For 14 films with (010) faces, the work function and density of states near the Fermi level were calculated with LDA in CP2K. The values are given below. Prior to these calculations, all structures had been relaxed with PBE.

\begin{tabular}{lrrrr}
\hline
crystal & crystal structure & film & work function (eV) & DOS within 0.2 eV of the Fermi level (states/eV per atom) \\
\hline
La2CdSi(010) & Amm2 & 4.5 Å & 2.98 & 1.17 \\
ZrTi2N3(010) & Immm & 4.4 Å & 2.96 & 0.52 \\
TiAl6Mo(010) & C2/m & 9.5 Å & 4.49 & 0.55 \\
AgMo4(010) & Fmmm & 6.6 Å & 5.13 & 0.94 \\
TiMo2(010) & Fmmm & 4.6 Å & 4.92 & 1.56 \\
Al3Ag(010) & P2/c & 11.5 Å & 4.41 & 0.37 \\
ZrTi3N4(010) & C2/m & 6.1 Å & 3.54 & 0.51 \\
Zr3TiN2(010) & Amm2 & 11.5 Å & 3.63 & 0.84 \\
In2Ni3Sb2(010) & Cm & 8.1 Å & 4.65 & 0.58 \\
CuAgO2(010) & C2/m & 8.5 Å & 4.96 & 0.66 \\
Mo2AsP(010) & Pmc2\_1 & 12.8 Å & 3.84 & 0.61 \\
Zr2NiP(010) & P2\_1/m & 5.5 Å & 3.82 & 1.17 \\
ZrGa2(010) & Cmmm & 6.5 Å & 4.25 & 0.38 \\
Ni2SiGe(010) & Pmc2\_1 & 11.5 Å & 4.47 & 0.52 \\
\hline
\end{tabular}

The density of states near the Fermi level ranges from 0.37 states/eV per atom for Al3Ag(010) to 1.56 states/eV per atom for TiMo2(010). No tendency linking the work function to the density of states near the Fermi level can be made out from these values. For ZrTi3N4(010) and Ni2SiGe(010), the densities of states near the Fermi level nearly coincide at 0.51 states/eV per atom and 0.52 states/eV per atom, whereas the work function is 3.54 eV for ZrTi3N4(010) and 4.47 eV for Ni2SiGe(010).